### Minimum direct gap and lattice parameter a of crystals of space group R3m that contain phosphorus

For 6 crystals of space group R3m that contain phosphorus, the table gives the minimum direct gap and lattice parameter a as calculated with r2SCAN in the unnamed code. The column for mean atomic mass comes from the formula alone.

```
crystal     minimum direct gap (eV)   a (Å)  mean atomic mass (u)
In4AsP3                       0.676  4.2118                 78.39
Ga2In2AsP3                    0.887  4.0539                 67.12
Ga4InP5                       1.526  3.9159                 54.86
Al4AsP3                       2.628  3.9085                 34.47
Ga4AsP3                       1.670  3.8921                 55.84
B4AsP3                        2.978  3.2523                 26.39
```

- In most cases, a larger lattice parameter a goes together with a smaller minimum direct gap.
- One departure is seen for Al4AsP3, whose lattice parameter a of 3.9085 Å is larger than the 3.8921 Å of Ga4AsP3, while its minimum direct gap of 2.628 eV is larger than the 1.670 eV of Ga4AsP3.
- The table places In4AsP3 at one end of the lattice parameter a range, with 4.2118 Å, and B4AsP3 at the other, with 3.2523 Å.
- Averaging the lattice parameter a gives 4.0605 Å over the 3 crystals that contain indium and 3.6843 Å over the others.
- Al4AsP3 and Ga4AsP3 show that a similar lattice parameter a (3.9085 Å and 3.8921 Å) can go with clearly different minimum direct gaps (2.628 eV and 1.670 eV).